### Calculated surface energy, ionisation energy and electron affinity for films that contain silicon

I calculated the surface energy, ionisation energy and electron affinity of 12 films that contain silicon with PBEsol. The program used was VASP 6.6.1. The results are collected in the table.

```
crystal         crystal structure    film  surface energy (J/m²)  ionisation energy (eV)  electron affinity (eV)
TiSiO4(010)                  Cmmm  12.6 Å                   1.06                     7.7                   6.639
SiO2(100)                P4_12_12  10.0 Å                   2.09                     7.5                   5.293
SiGeO4(010)                    Pc   7.1 Å                   1.53                     8.0                   4.950
Si2GeC(010)                    Cm   6.8 Å                   1.21                     5.0                   4.721
Si5Ge4C(11-20)                R3m   3.8 Å                   0.74                     5.1                   4.502
ZnSiN2(11-20)                 R3m   7.6 Å                   1.26                     5.6                   4.337
AlSiP3(001)                  Pnma   6.1 Å                   0.49                     5.2                   4.042
Si4SnC(100)                  Imm2   3.6 Å                   0.85                     5.1                   4.029
Si2GeSnC2(010)                 Cm   3.4 Å                   0.94                     5.0                   3.751
SiGeN2O(001)                 P2_1  19.2 Å                   1.59                     6.5                   3.749
LiSi2N3(110)               Cmc2_1  13.8 Å                   1.81                     5.6                   1.878
KAgSiO3(001)                 C2/c   5.0 Å                   0.11                     4.4                   1.864
```

SiO2(100) has a surface energy of 2.09 J/m². This is the highest surface energy in the table. KAgSiO3(001) has the lowest surface energy, at 0.11 J/m². Crystals with a higher surface energy tend to have a higher ionisation energy as well. This is a general trend and not a strict rule. Comparing Si2GeC(010) and AlSiP3(001) shows an exception. The surface energy is higher for Si2GeC(010) (1.21 J/m²) than for AlSiP3(001) (0.49 J/m²). The ionisation energy, however, is lower for Si2GeC(010) (5.0 eV) than for AlSiP3(001) (5.2 eV).